**Effective hole mass and minimum direct gap across a set of crystals that contain selenium**

Each row of the table is one of 11 crystals that contain selenium, and the columns give the effective hole mass and minimum direct gap. These values were obtained by calculation with LDA in GPAW. The structures used here were relaxed beforehand with PBE, another method.

| crystal | structure | hole mass (mₑ) | minimum direct gap (eV) |
|---|---|---|---|
| ZnBe3Se3S | R3m | 0.4 | 2.49 |
| BeCd2Se2S | I-4m2 | 0.2 | 0.95 |
| CaHgGeSe3 | P-6 | 0.8 | 1.30 |
| ZnCd2Se2S | I-4m2 | 0.1 | 0.50 |
| GaAuGeSe4 | I-4 | 0.1 | 0.42 |
| SrSnSe2 | R-3m | 0.3 | 0.96 |
| Sr3Se2S | P-6m2 | 0.9 | 2.38 |
| ZnPb3Se3S | R3m | 0.6 | 1.33 |
| CdPbTeSe | P3m1 | 0.5 | 1.15 |
| Mg3Se2S | P-6m2 | 0.6 | 1.65 |
| Pb6TeSe4S | P-6m2 | 0.4 | 0.75 |

A crystal with a larger effective hole mass will, more often than not, also have a larger minimum direct gap. The trend breaks for CaHgGeSe3 and ZnBe3Se3S: CaHgGeSe3 has a larger effective hole mass (0.8 mₑ, against 0.4 mₑ for ZnBe3Se3S), but the minimum direct gap of CaHgGeSe3 is smaller, at 1.30 eV against 2.49 eV. Group the crystals by whether they contain cadmium. The 3 that do have a mean effective hole mass of 0.3 mₑ, the others one of 0.5 mₑ.